The table below gives the minimum direct gap and mean nearest-neighbour distance of 6 crystals of space group R3m, calculated with PBE in VASP.

\begin{tabular}{lrr}
\hline
crystal & minimum direct gap (eV) & mean nearest-neighbour distance (Å) \\
\hline
NaScPBr & 2.22 & 2.75 \\
YTlSeS & 2.23 & 2.92 \\
Cd3PbSe4 & 1.03 & 2.72 \\
CsNaICl & 3.51 & 3.25 \\
InAlSb2 & 0.18 & 2.74 \\
MgZn3HgTe5 & 0.37 & 2.71 \\
\hline
\end{tabular}

The minimum direct gap ranges from 0.18 eV for InAlSb2 to 3.51 eV for CsNaICl. There is a general tendency for the minimum direct gap to be larger where the mean nearest-neighbour distance is larger. An exception can be seen in InAlSb2, whose mean nearest-neighbour distance (2.74 Å) is larger than that of Cd3PbSe4 (2.72 Å), while its minimum direct gap (0.18 eV) is smaller than that of Cd3PbSe4 (1.03 eV).